The table below lists the band gap and volume per atom of 7 crystals of space group R-3m, as calculated with PBE in the unnamed plane-wave code.

```
crystal,band gap (eV),volume per atom (Å³)
NaH3,1.99,11.08
WSe2,1.54,24.28
BaCaTe2,1.49,37.96
GeSnTe2,0.27,29.97
Mn2RuSe4,0.00,18.53
GaP2,0.00,21.10
Be2CdO3,0.00,15.12
```

No clear relation between band gap and volume per atom is apparent in this table.